Point defects in crystals that contain tin and their change in volume per atom, substitution energy and distance to the site's neighbours

In this section we compare 7 point defects in crystals that contain tin. With SG4 in VASP, we calculate their change in volume per atom, substitution energy and distance to the site's neighbours, which the table lists.

```
crystal     crystal structure                      defect  change in volume (%)  substitution energy (eV)  mean distance to neighbours (Å)
Cu2ZnSnSe4              I-42m  Hf-doped, cell of 40 atoms                  −0.3                      −1.5                             2.53
ZnHgSn2Sb4                I-4  In-doped, cell of 32 atoms                  −0.3                       0.0                             2.81
Ca3SnO                  Pm-3m  Ge-doped, cell of 40 atoms                  −0.8                       0.4                             3.35
CuSn                NiAs type  Al-doped, cell of 32 atoms                  −1.4                       0.2                             2.60
Cu2HgSnS4               I-42m  Al-doped, cell of 32 atoms                  −1.9                      −1.3                             2.27
ZnSnAs2                 I-42d  Si-doped, cell of 32 atoms                  −2.1                       0.1                             2.39
SrSnO3                   Imma  Ge-doped, cell of 30 atoms                  −2.7                       0.2                             1.94
```

Most crystals follow one pattern here: the larger the change in volume per atom, the larger the distance to the site's neighbours. Hf-doped Cu2ZnSnSe4 does not follow this trend. Its change in volume per atom is larger than that of Ge-doped Ca3SnO (−0.3 % against −0.8 %), but its distance to the site's neighbours is smaller (2.53 Å against 3.35 Å). The mean change in volume per atom is −0.9 % for the 3 crystals that contain zinc, compared with −1.7 % for the rest of the table.

Each defect is neutral, and its energy refers to exchange of atoms with the pure elements.